The table lists the longitudinal speed of sound, shear modulus, density and Poisson's ratio of 13 crystals that contain bromine. All values were calculated with PET-OMat-S in UPET 0.3.1.

```
crystal,longitudinal speed of sound (km/s),shear modulus (GPa),density (g/cm³),Poisson's ratio
Li2IBr (P4/mmm),3.26,13.96,3.773,0.2324
Li3BrCl2 (I4/mmm),4.52,18.12,2.581,0.2384
Sr4H4Br3Cl (I4mm),3.72,18.75,3.988,0.2419
Sr4H4BrCl3 (I4mm),4.25,22.16,3.630,0.2442
Ca2PBr (R-3m),4.61,20.68,2.880,0.2443
Na5Br2Cl3 (Immm),3.92,12.99,2.543,0.2520
Rb2Sn4Br5Cl5 (Cm),1.75,3.70,3.738,0.2612
La3CoBr3 (Pm-3m),3.76,23.69,5.429,0.2762
CsRbBr8 (Pc),1.47,2.24,3.436,0.2858
CsCdBr3 (cubic perovskite),2.99,11.49,4.534,0.3020
CsPbBr3 (cubic perovskite),2.55,7.95,4.444,0.3112
LiCuBrCl (Pm),3.58,9.35,3.491,0.3682
Na3LiBrCl3 (R3m),3.50,4.15,1.870,0.3892
```

Crystals with a higher shear modulus mostly have a higher longitudinal speed of sound. La3CoBr3 is an exception. Its shear modulus is higher than that of Li3BrCl2 (23.69 GPa against 18.12 GPa). But its longitudinal speed of sound is lower: 3.76 km/s against 4.52 km/s.